Below are 9 point defects in crystals that contain nitrogen with their density of states near the Fermi level, defect formation energy, outward shift of the neighbours and maximum shift of a host atom. All values come from PBEsol calculations run in VASP.

| crystal | crystal structure | defect | DOS within 0.4 eV of the Fermi level (states/eV per atom) | defect formation energy (eV) | mean outward shift of neighbours (Å) | max. shift of a host atom (Å) |
|---|---|---|---|---|---|---|
| ZrTiN2 | Pmmn | Ti vacancy, cell of 31 atoms | 0.373 | 3.8 | 0.1 | 0.092 |
| TiTaNbN3 | P-6 | Ta vacancy, cell of 35 atoms | 0.316 | 6.0 | 0.1 | 0.154 |
| ZrHf4N5 | R3m | Hf vacancy (site 2 of 4), cell of 29 atoms | 0.312 | 3.3 | 0.2 | 0.269 |
| ZrHf3N4 | Cmmm | Hf-on-Zr antisite, +0.75% biaxial strain in the (001) plane, cell of 32 atoms | 0.298 | 0.0 | 0.0 | 0.037 |
| ZrHf2CN2 | P-3m1 | Zr-on-Hf antisite, cell of 24 atoms | 0.281 | 0.2 | 0.0 | 0.028 |
| Hf3C2N | I4/mmm | C vacancy, cell of 29 atoms | 0.222 | 1.5 | 0.1 | 0.106 |
| Zr2Hf3CN4 | Cm | Hf vacancy (site 2 of 3), cell of 29 atoms | 0.217 | 4.3 | 0.1 | 0.147 |
| TaNbIn2N4 | P-6m2 | In-on-Nb antisite, cell of 32 atoms | 0.208 | 4.7 | 0.1 | 0.099 |
| AlGaAsN | P3m1 | Al-on-Ga antisite (4-fold site), cell of 32 atoms | 0.108 | −1.4 | −0.1 | 0.072 |

The outward shift of the neighbours mostly follows the defect formation energy. A crystal whose defect formation energy is higher usually also has a larger outward shift of the neighbours. Compare the Ta vacancy in TiTaNbN3 and the Hf vacancy in ZrHf4N5: the defect formation energy of the Ta vacancy in TiTaNbN3 is higher (6.0 eV against 3.3 eV), while its outward shift of the neighbours of 0.1 Å is smaller than the 0.2 Å of the Hf vacancy in ZrHf4N5. Defect energies are given for neutral defects, with atoms exchanged with the pure elements.